**Table of estimated Vickers hardness and formation energy for crystals of space group I-4m2**

8 crystals of space group I-4m2 were calculated with LDA in VASP. The table gives their estimated Vickers hardness and formation energy.

\begin{tabular}{lrr}
\hline
crystal & estimated Vickers hardness (GPa) & formation energy (eV/atom) \\
\hline
In5SbAs2P2 & 4.21 & -0.160 \\
In3As2P & 4.46 & -0.203 \\
In3AsP2 & 4.81 & -0.209 \\
GaIn2P3 & 5.86 & -0.262 \\
Al3As2P & 6.47 & -0.506 \\
Si5Sn & 7.80 & 0.096 \\
Ga3AsP2 & 7.89 & -0.377 \\
Si2Ge3C & 10.04 & 0.388 \\
\hline
\end{tabular}

In this set, estimated Vickers hardness shows no clear dependence on formation energy. 5 entries contain arsenic. Their formation energy averages -0.291 eV/atom, compared with 0.074 eV/atom for the others.